### Properties of crystals of space group R3m: effective hole mass and volume per atom

Listed here are effective hole mass and volume per atom for 10 crystals of space group R3m. The values were obtained from calculations with PBE+D3(BJ) in VASP 6.6.1.

| crystal | hole mass (mₑ) | volume per atom (Å³) |
|---|---|---|
| BaSiN2 | 1.7 | 15.72 |
| AgAsNF | 0.9 | 13.49 |
| LuCuH2F2 | 0.9 | 13.04 |
| Sb3AsSe3 | 0.7 | 28.72 |
| W2SeS3 | 0.7 | 17.94 |
| NbBiC2 | 0.6 | 18.34 |
| Y2TeSeO | 0.3 | 22.40 |
| Mg2SbI | 0.3 | 34.93 |
| ScSb3Te4Se2 | 0.3 | 29.13 |
| GaIn3Se2S2 | 0.2 | 26.47 |

In general, the volume per atom is smaller where the effective hole mass is larger. An exception is seen for Sb3AsSe3 and Y2TeSeO: Sb3AsSe3 has the larger effective hole mass of the two (0.7 mₑ against 0.3 mₑ), yet its volume per atom is larger (28.72 Å³ against 22.40 Å³). Against the tendency as well, a volume per atom of 34.93 Å³ is computed for Mg2SbI, which is larger than the 26.47 Å³ of GaIn3Se2S2, although the effective hole mass of Mg2SbI (0.3 mₑ) is larger than that of GaIn3Se2S2 (0.2 mₑ). The mean effective hole mass is 0.4 mₑ for the 5 crystals that contain selenium and 0.9 mₑ for all others. At the top of the range in effective hole mass stands BaSiN2 with 1.7 mₑ. At the bottom stands GaIn3Se2S2 with 0.2 mₑ.